Results for crystals that contain potassium: minimum direct gaps

The values in this table come from PW91 calculations in SIESTA and cover the minimum direct gaps of 10 crystals that contain potassium. A relaxation with PBEsol precedes these calculations and supplies the crystal structures. The formula alone fixes the mean atomic mass, so this column is not a calculated result.

```
crystal     structure  minimum direct gap (eV)  mean atomic mass (u)
KSbO2            R-3m                      1.4                 48.21
KBiO2            R-3m                      1.7                 70.02
K4NbBiCl12       R-3m                      0.7                 49.09
KScZr2O6         Amm2                      3.7                 36.25
KScTi2O6         Amm2                      3.1                 27.58
KNaI2            R-3m                      4.0                 78.97
KAsO2            R-3m                      1.7                 36.50
K4BiPCl12        R-3m                      1.1                 45.65
Cs2KLiCl4        P4mm                      4.3                 56.71
K3SbS4          I-43m                      2.2                 45.91
```

We find no clear link between the mean atomic mass and the minimum direct gap in this set. Replacing one element by the next heavier one in its group gives no steady trend in the minimum direct gap: KAsO2 1.7 eV, KSbO2 1.4 eV, KBiO2 1.7 eV.